## Calculated Debye temperature and degree of spin polarisation near the Fermi level for crystals that contain iron

This table reports the Debye temperature and degree of spin polarisation near the Fermi level of 9 crystals that contain iron, calculated with PBEsol using GPAW.

| crystal | structure | elastic Debye temperature (K) | degree of spin polarisation (%) |
|---|---|---|---|
| Fe2CoGe | F-43m | 462.78 | 27 |
| Fe4N | Pm-3m | 457.21 | 35 |
| Fe3Sn | Cu3Au type | 396.85 | 48 |
| FeNi3 | Cu3Au type | 523.82 | 57 |
| Fe2CoRh | Heusler | 423.90 | 69 |
| AlFe | CsCl type | 623.95 | 73 |
| Mn2FeCo | Heusler | 522.67 | 76 |
| AlFe2Mo | Heusler | 436.49 | 82 |
| KFeF3 | cubic perovskite | 390.85 | 100 |

Among these crystals, AlFe has the highest Debye temperature, 623.95 K, and KFeF3 the lowest Debye temperature, 390.85 K. Within this set, the Debye temperature does not follow the degree of spin polarisation near the Fermi level in any obvious way.